Table of formation energy, lattice parameter a, density of states near the Fermi level and lattice parameter b for crystals of space group Cm that contain molybdenum

The table lists the formation energy, lattice parameter a, density of states near the Fermi level and lattice parameter b of 6 crystals of space group Cm that contain molybdenum, calculated with PBEsol in CP2K.

```
crystal      formation energy (eV/atom)   a (Å)  DOS within 0.2 eV of the Fermi level (states/eV per atom)  b (Å)
Rh5Mo                             -0.11   9.931                                                        1.1   2.72
Pt5Mo                             -0.16  10.360                                                        1.0   2.78
Ru5Mo                             -0.02   9.814                                                        0.8   2.72
Ru2MoSi4Ge2                       -0.34  12.356                                                        0.4   3.33
Nb2MoSi4Ge2                       -0.46  12.869                                                        0.3   3.28
W2MoSi4Ge2                        -0.32  12.604                                                        0.1   3.25
```

Compared pair by pair, the crystal whose lattice parameter a is larger usually has the lower formation energy. W2MoSi4Ge2 and Ru2MoSi4Ge2 go against this tendency. W2MoSi4Ge2 has the larger lattice parameter a (12.604 Å against 12.356 Å), yet its formation energy is higher: -0.32 eV/atom against -0.34 eV/atom. Nb2MoSi4Ge2 has the largest lattice parameter a in the table, 12.869 Å, and Ru5Mo has the smallest lattice parameter a, 9.814 Å. Averaged over the 3 crystals that contain germanium, the lattice parameter a is 12.610 Å. For the rest it is 10.035 Å.